### Computed density of states near the Fermi level, surface energy, mean nearest-neighbour distance and work function for films with (010) faces

Values for density of states near the Fermi level, surface energy, mean nearest-neighbour distance and work function of 12 films with (010) faces come from PBEsol calculations run in VASP.

| crystal | crystal structure | film | DOS within 0.2 eV of the Fermi level (states/eV per atom) | surface energy (J/m²) | mean nearest-neighbour distance (Å) | work function (eV) |
|---|---|---|---|---|---|---|
| TiCoSi(010) | Pnma | 7.3 Å | 0.95 | 2.88 | 2.31 | 4.57 |
| TiNbAl6(010) | C2/m | 3.8 Å | 0.95 | 2.06 | 2.65 | 4.26 |
| TiAl3CuPt(010) | Amm2 | 7.4 Å | 0.63 | 1.95 | 2.58 | 4.19 |
| Al3CoNi2(010) | P2_1/m | 8.0 Å | 0.54 | 1.93 | 2.41 | 4.87 |
| PdPtSi2(010) | Pmn2_1 | 16.6 Å | 0.36 | 1.81 | 2.41 | 4.93 |
| TiAl2(010) | Cmmm | 12.1 Å | 0.47 | 1.74 | 2.71 | 4.33 |
| ZrNi(010) | Cmcm | 4.9 Å | 1.02 | 1.72 | 2.58 | 3.53 |
| PdSi(010) | Pnma | 8.6 Å | 0.41 | 1.62 | 2.39 | 4.78 |
| RuGeO4(010) | Cmmm | 9.5 Å | 0.59 | 1.51 | 1.89 | 6.20 |
| ZrHfIn2(010) | P2_1/m | 10.2 Å | 0.78 | 1.45 | 2.89 | 3.91 |
| AgAu(010) | Pmmn | 12.1 Å | 0.32 | 1.15 | 2.84 | 4.71 |
| TiWO4(010) | Cmmm | 6.9 Å | 0.72 | 0.86 | 1.92 | 5.23 |

Where the mean nearest-neighbour distance is larger, the work function is mostly smaller. One exception is AgAu(010). Its mean nearest-neighbour distance is larger than that of TiAl3CuPt(010) (2.84 Å vs 2.58 Å), but its work function is larger (4.71 eV vs 4.19 eV). A further case is Al3CoNi2(010), whose mean nearest-neighbour distance of 2.41 Å is larger than the 2.31 Å of TiCoSi(010), even though its work function of 4.87 eV is larger than the 4.57 eV of TiCoSi(010).